**Calculated mean nearest-neighbour distance and density of states near the Fermi level for crystals that contain iron**

The table lists mean nearest-neighbour distance and density of states near the Fermi level for 6 crystals that contain iron. All values were calculated with r2SCAN in the unnamed code.

| crystal | structure | mean nearest-neighbour distance (Å) | DOS within 0.2 eV of the Fermi level (states/eV per atom) |
|---|---|---|---|
| TiFe | CsCl type | 2.5441 | 0.19 |
| FeSi | CsCl type | 2.3616 | 0.32 |
| Fe3Cu3Sb2 | P-4m2 | 2.6871 | 0.43 |
| Fe2SiGe | P2_1 | 2.3020 | 0.62 |
| Fe3Re | P6_3/mmc | 2.4707 | 0.84 |
| FeNi2Ir3 | P3m1 | 2.5013 | 1.37 |

For the density of states near the Fermi level, TiFe marks the low end of the table and FeNi2Ir3 the high end. The density of states near the Fermi level and the mean nearest-neighbour distance show no clear relation in this table.